# Crystals of space group R-3m and their elastic constant C13 and Young's modulus

This table covers elastic constant C13 and Young's modulus for 11 crystals of space group R-3m. The numbers come from calculations. They were run in UPET 0.3.1 with PET-MAD-S 1.6.

| crystal | C13 (GPa) | Young's modulus (GPa) |
|---|---|---|
| LiSn2As2 | 17 | 49 |
| CsRbF2 | 22 | 32 |
| ScHfH4 | 45 | 149 |
| Hg2SeS | 50 | 42 |
| Zn2Ag3 | 59 | 68 |
| Sr3V2O8 | 66 | 102 |
| GeSn5N8 | 91 | 270 |
| YSc2Ga2N5 | 93 | 248 |
| Zr3HfN4 | 146 | 326 |
| AlWN2 | 157 | 576 |
| Ti4NbN5 | 195 | 360 |

Compare the Young's modulus with the elastic constant C13. Crystals with a higher Young's modulus mostly have a higher elastic constant C13 too. This is a tendency, not a rule. Not every pair fits. ScHfH4 has the higher Young's modulus, 149 GPa compared with 68 GPa for Zn2Ag3. Its elastic constant C13, 45 GPa, is lower than the 59 GPa of Zn2Ag3.